# Density and volume per atom for crystals that contain chlorine

This table holds density and volume per atom of 17 crystals that contain chlorine, all worked out by calculation in UPET with PET-OMAD-S.

| crystal | density (g/cm³) | volume per atom (Å³) |
|---|---|---|
| CsSnI2Cl (P4/mmm) | 4.3 | 41.4 |
| CsCuICl (P4/mmm) | 3.9 | 37.7 |
| CsSnICl2 (P4/mmm) | 4.0 | 37.4 |
| Cs2GeI3Cl3 (R3m) | 4.2 | 36.4 |
| Cd2BiCl (R3m) | 5.7 | 34.0 |
| CsTlCl3 (Fm-3m) | 4.4 | 33.6 |
| K3Sb2Cl9 (P321) | 2.5 | 32.2 |
| K2GeSnCl6 (Pm) | 2.7 | 29.4 |
| K2PdCl4 (P4/mmm) | 2.7 | 28.5 |
| MgCdAsCl (P3m1) | 3.7 | 27.6 |
| CsKScAgCl6 (F-43m) | 3.3 | 27.0 |
| ZnCl2 (Pna2_1) | 2.9 | 25.6 |
| Ba2ClF3 (Pn-3m) | 4.3 | 23.4 |
| Na2CuCl3 (P-3m1) | 3.1 | 19.5 |
| PbHCl (P4/nmm) | 7.3 | 18.6 |
| Li2AuCl3 (P-3m1) | 5.0 | 17.7 |
| Cu2Cl3 (R-3c) | 4.5 | 17.4 |

No clear pattern links the volume per atom to the density among these crystals. Density is mean atomic mass over volume per atom. Taking the mass in u and the volume in Å³, the quotient times 1.6605 is the density in g/cm³.